## Table of formation energy and maximum atomic spin moment for crystals that contain niobium

The formation energy and maximum atomic spin moment of 6 crystals that contain niobium were obtained from PBEsol calculations run in VASP 6.6.1, and the results are tabulated here. No calculation was needed for the mean atomic mass, which followed from the formula.

```
crystal            formation energy (eV/atom)  max. spin moment of an atom (μB)  mean atomic mass (u)
Nb7Fe6 (R-3m)                         -0.1376                             1.112                 75.80
TiNbCo8Mo2 (P3m1)                     -0.1328                             0.188                 67.01
Ti6NbCu4Mo (Pmmm)                     -0.0562                             0.567                 60.85
NbV3S8 (C2/m)                         -0.8800                             0.959                 41.85
Ti2NbVO8 (P1)                         -2.8642                             1.437                 30.63
NbCrS2O10 (P4)                        -1.7345                             2.436                 26.36
```

In most cases, a larger maximum atomic spin moment went with a lower formation energy. The tendency did not hold for Nb7Fe6 and NbV3S8. Nb7Fe6 had a maximum atomic spin moment of 1.112 μB and a formation energy of -0.1376 eV/atom, while NbV3S8 had 0.959 μB and -0.8800 eV/atom, so the larger maximum atomic spin moment came with the higher formation energy. Of the crystals in the table, NbCrS2O10 had the largest maximum atomic spin moment, at 2.436 μB, and TiNbCo8Mo2 the smallest, at 0.188 μB. The 3 crystals that contain titanium had a mean maximum atomic spin moment of 0.731 μB, the others one of 1.502 μB. Not all of the crystals here are known to be makeable. Calculations of this kind did not decide this, and some exist only on paper.